This table contains 10 crystals of three elements. For each, the minimum optical phonon frequency, volume per atom, elastic constant C44 and maximum zone-centre phonon frequency without LO shift were calculated with r2SCAN+rVV10 in VASP.

```
crystal,min. optical phonon at Γ (cm⁻¹),volume per atom (Å³),C44 (GPa),"max. phonon at Γ, no LO shift (cm⁻¹)"
NiSb2O6 (P-31m),110.16,11.3,66.0,671.1
ZrGeO4 (I-4m2),165.21,12.4,41.8,741.7
InAlSb2 (P-4m2),49.56,31.9,34.1,314.8
WMoTe4 (P-6m2),21.98,25.8,18.8,290.6
MoTeS (R3m),163.35,21.3,15.6,416.1
HfTiS4 (P-3m1),31.55,20.8,11.8,366.3
Hf3Se5S (P3m1),17.78,24.7,10.8,306.7
Hf2Se3S (P3m1),21.06,24.4,10.7,306.9
TiSnSe4 (P3m1),19.87,24.6,7.2,279.6
Au4BrN (P-43m),29.25,22.4,4.2,659.6
```

Ordering the crystals by elastic constant C44 shows that the minimum optical phonon frequency is generally higher where the elastic constant C44 is higher. Compared with Au4BrN, Hf3Se5S has a higher elastic constant C44 (10.8 GPa against 4.2 GPa) but a minimum optical phonon frequency that is lower (17.78 cm⁻¹ against 29.25 cm⁻¹). This pair runs against the tendency. A mean elastic constant C44 of 9.6 GPa is found for the 3 crystals that contain selenium, compared with 27.5 GPa for the rest.